Calculated values of outward shift of the neighbours, maximum gap near the Fermi level and maximum atomic spin moment for point defects in crystals that contain gallium

In the table that follows, 11 point defects in crystals that contain gallium are listed together with their outward shift of the neighbours, maximum gap near the Fermi level and maximum atomic spin moment. These values were not measured but calculated, with PBE in VASP 6.6.1.

```
crystal    crystal structure                                            defect  mean outward shift of neighbours (Å)  max. gap near the Fermi level (eV)  max. spin moment of an atom (μB)
Al5GaAsP5               Pmm2  P-on-Al antisite (next to 4 P), cell of 24 atoms                                 0.034                                0.49                              0.01
Al4GaP5                  I-4        P vacancy (next to 4 Al), cell of 29 atoms                                −0.219                                0.94                              0.04
ScGaCu2O4              P-3m1                      Cu vacancy, cell of 31 atoms                                 0.088                                1.21                              0.14
Al3GaP4                P-43m                       P vacancy, cell of 31 atoms                                −0.174                                0.97                              0.17
Al5GaN6                   R3         N vacancy (site 4 of 4), cell of 47 atoms                                −0.032                                2.63                              0.18
GaAgO2              P6_3/mmc                      Ga vacancy, cell of 31 atoms                                 0.144                                0.44                              0.31
Al6GaBN8               P-42m        Al vacancy (site 3 of 3), cell of 31 atoms                                 0.381                                1.27                              0.32
MgAlGaO4                Imma                      Ga vacancy, cell of 27 atoms                                 0.168                                3.36                              0.37
AlGa3O6                   Cm        Ga vacancy (site 1 of 3), cell of 29 atoms                                 0.175                                2.53                              0.42
GaN              zinc blende                      Ga vacancy, cell of 31 atoms                                 0.201                                1.05                              0.42
AlGa2N3                 P3m1        Al vacancy (site 1 of 2), cell of 35 atoms                                 0.275                                1.48                              0.47
```

In most cases, a crystal with a larger maximum atomic spin moment than another also had a larger outward shift of the neighbours. An exception was found in the Ga vacancy in AlGa3O6 and the Al vacancy in Al6GaBN8. Although the maximum atomic spin moment was larger for the Ga vacancy in AlGa3O6 (0.42 μB) than for the Al vacancy in Al6GaBN8 (0.32 μB), the outward shift of the neighbours of the Ga vacancy in AlGa3O6 was smaller: 0.175 Å against 0.381 Å. Averaged over the 3 crystals that contain phosphorus, the maximum atomic spin moment came to 0.07 μB, against 0.33 μB for the remaining crystals.